Results for films with (110) faces that contain germanium: surface energy and mean nearest-neighbour distance

Computed values of the surface energy and mean nearest-neighbour distance are given for 13 films with (110) faces that contain germanium. We used PET-OMAD-S within UPET.

```
crystal	crystal structure	film	surface energy (J/m²)	mean nearest-neighbour distance (Å)
Si3Ge2C3(110)	Fmm2	9.5 Å	1.69	1.950
Si3GeC2(110)	C222_1	13.7 Å	1.46	1.998
PdPtSiGe(110)	Pmc2_1	9.3 Å	1.11	2.438
TiSiGe(110)	F222	6.4 Å	1.83	2.440
LiPd2Ge(110)	Heusler	8.5 Å	0.91	2.516
WMoSi2Ge2(110)	P4mm	4.6 Å	1.91	2.526
WMoSi3Ge(110)	P4mm	9.2 Å	2.03	2.542
WSiGe(110)	I4mm	11.5 Å	1.93	2.565
TiNbGe4(110)	F222	8.6 Å	1.97	2.587
ZrTiSi2Ge2(110)	F222	11.0 Å	1.94	2.597
WGe2(110)	I4/mmm	7.0 Å	1.70	2.608
MoGe2(110)	I4/mmm	11.8 Å	1.61	2.610
GeSn4Te5(110)	I4	13.9 Å	0.33	2.938
```

The surface energy and the mean nearest-neighbour distance show no clear relation in this table. Among these crystals, the surface energy is highest for WMoSi3Ge(110) (2.03 J/m²). It is lowest for GeSn4Te5(110) (0.33 J/m²).